## Calculated density of states near the Fermi level, change in volume per atom and distance to the site's neighbours of point defects in crystals that contain silicon

This page gathers density of states near the Fermi level, change in volume per atom and distance to the site's neighbours for 9 point defects in crystals that contain silicon. None of these numbers are measured. They come from MS2 calculations run in VASP.

| crystal | crystal structure | defect | DOS within 0.4 eV of the Fermi level (states/eV per atom) | change in volume (%) | mean distance to neighbours (Å) |
|---|---|---|---|---|---|
| Zr2SiGe | P2_1/m | 25% Nb | 0.38 | −3.2 | 2.765 |
| Si5Sn7 | P3m1 | 14.3% Al | 0.18 | −3.1 | 2.653 |
| TaSiC2 | P6_3mc | 12.5% N | 0.30 | −1.2 | 1.959 |
| CaSi | Cmcm | Y-doped, cell of 32 atoms | 0.39 | −0.8 | 3.440 |
| Pt2SiGe | Pmma | 25% Ga | 0.14 | −0.6 | 2.552 |
| CoNi2Si6 | P-3m1 | 25% Fe | 0.26 | −0.2 | 2.302 |
| SrAl2Si2 | P-3m1 | Cd-doped, cell of 30 atoms | 0.14 | 0.9 | 2.658 |
| CoNi3Si8 | Pmmm | Cu-doped, cell of 24 atoms | 0.22 | 1.6 | 2.372 |
| CaCu2Si2 | I4/mmm | 25% Ge | 0.31 | 1.7 | 2.435 |

Sorting by density of states near the Fermi level does not bring any clear order into change in volume per atom for this set.